Crystals of space group R-3m that contain oxygen: elastic constant C13, Poisson's ratio and shear modulus

The table below lists the elastic constant C13, Poisson's ratio and shear modulus of 11 crystals of space group R-3m that contain oxygen, all calculated with PBEsol in Quantum ESPRESSO.

| crystal | C13 (GPa) | Poisson's ratio | shear modulus (GPa) |
|---|---|---|---|
| NaYO2 | 32.9 | 0.2388 | 55.9 |
| KLaO2 | 33.0 | 0.2731 | 38.3 |
| LiInO2 | 42.2 | 0.2955 | 48.5 |
| NaInO2 | 45.1 | 0.2538 | 58.7 |
| Ba2CaB2O6 | 56.5 | 0.3953 | 19.8 |
| NaLiCo2O4 | 75.8 | 0.2556 | 90.7 |
| CdHgO2 | 82.1 | 0.4335 | 12.5 |
| MgGeO2 | 95.9 | 0.2998 | 63.0 |
| ScInCu2O4 | 112.4 | 0.3677 | 41.9 |
| GaInCu2O4 | 114.5 | 0.3646 | 44.5 |
| Zr2CO | 144.0 | 0.2616 | 122.9 |

Broadly, the crystals with a higher Poisson's ratio are the ones with a lower shear modulus, though there are exceptions. Zr2CO and NaYO2 go against it. The Poisson's ratio of Zr2CO is higher than that of NaYO2 (0.2616 and 0.2388), but the shear modulus of Zr2CO is higher: 122.9 GPa compared with 55.9 GPa. Of all the crystals listed, Zr2CO has the highest shear modulus and CdHgO2 the lowest shear modulus: 122.9 GPa and 12.5 GPa, respectively.